Computed values: minimum optical phonon frequency and mean nearest-neighbour distance of crystals of three elements

Calculations with MEAM in LAMMPS 22 Jul 2025 gave the minimum optical phonon frequency and mean nearest-neighbour distance of 11 crystals of three elements. These values are collected in the table.

```json
[
  {"crystal": "MnFeCo2", "structure": "Cmm2", "min. optical phonon at Γ (cm⁻¹)": 30, "mean nearest-neighbour distance (Å)": 2.436},
  {"crystal": "Fe3CoNi", "structure": "Fmm2", "min. optical phonon at Γ (cm⁻¹)": 67, "mean nearest-neighbour distance (Å)": 2.454},
  {"crystal": "Cr2Fe2Ni", "structure": "Fmm2", "min. optical phonon at Γ (cm⁻¹)": 71, "mean nearest-neighbour distance (Å)": 2.457},
  {"crystal": "MnFe4Co2", "structure": "Fmm2", "min. optical phonon at Γ (cm⁻¹)": 37, "mean nearest-neighbour distance (Å)": 2.458},
  {"crystal": "Fe7Co6Ni", "structure": "P2/m", "min. optical phonon at Γ (cm⁻¹)": 88, "mean nearest-neighbour distance (Å)": 2.468},
  {"crystal": "TiAl2Ni3", "structure": "P-3m1", "min. optical phonon at Γ (cm⁻¹)": 157, "mean nearest-neighbour distance (Å)": 2.474},
  {"crystal": "FeCoNi6", "structure": "Cmmm", "min. optical phonon at Γ (cm⁻¹)": 145, "mean nearest-neighbour distance (Å)": 2.486},
  {"crystal": "Fe2Co3Ni2", "structure": "I4mm", "min. optical phonon at Γ (cm⁻¹)": 83, "mean nearest-neighbour distance (Å)": 2.491},
  {"crystal": "MnCo2Ni", "structure": "P4mm", "min. optical phonon at Γ (cm⁻¹)": 74, "mean nearest-neighbour distance (Å)": 2.500},
  {"crystal": "FeCoNi", "structure": "C2/m", "min. optical phonon at Γ (cm⁻¹)": 118, "mean nearest-neighbour distance (Å)": 2.505},
  {"crystal": "FeCoNi6", "structure": "Fm-3m", "min. optical phonon at Γ (cm⁻¹)": 141, "mean nearest-neighbour distance (Å)": 2.505}
]
```

For TiAl2Ni3, the minimum optical phonon frequency is 157 cm⁻¹. No other crystal here reaches that. At the other end stands MnFeCo2, with 30 cm⁻¹. Where the mean nearest-neighbour distance is larger, the minimum optical phonon frequency is mostly higher too. Check MnCo2Ni and TiAl2Ni3 for yourself. MnCo2Ni has the larger mean nearest-neighbour distance (2.500 Å, against 2.474 Å for TiAl2Ni3), yet its minimum optical phonon frequency (74 cm⁻¹) is lower than that of TiAl2Ni3 (157 cm⁻¹).